For 9 crystals that contain zinc, the table gives the elastic constant C33 and mean nearest-neighbour distance as obtained from PET-OMat-S calculations carried out with UPET 0.3.1.

```
crystal             C33 (GPa)  mean nearest-neighbour distance (Å)
Zn2CoAu (P4/mmm)        158.8                                2.582
Zn5Te4S (R3m)            89.6                                2.579
Zn2GaNi (P4/mmm)         90.2                                2.574
ZnCd2SeS2 (P3m1)         98.8                                2.514
ZnAlPS (R3m)            149.6                                2.337
Sr2ZnOsO6 (P4/mmm)      252.8                                2.109
Zn3Ge3B2C2 (P-6m2)      115.4                                2.107
ZnGeN2 (R-3m)           390.8                                2.102
Ta2ZnO6 (P4_2/mnm)      344.0                                2.009
```

The mean nearest-neighbour distance and the elastic constant C33 run roughly against each other: a larger mean nearest-neighbour distance usually comes with a lower elastic constant C33. An exception is found in Zn2CoAu and ZnCd2SeS2, where the crystal with the larger mean nearest-neighbour distance, Zn2CoAu (2.582 Å against 2.514 Å), has the higher elastic constant C33, 158.8 GPa against 98.8 GPa.

Not all of these crystals are necessarily possible to make, and calculations like these do not settle the matter. Some of them exist only on paper.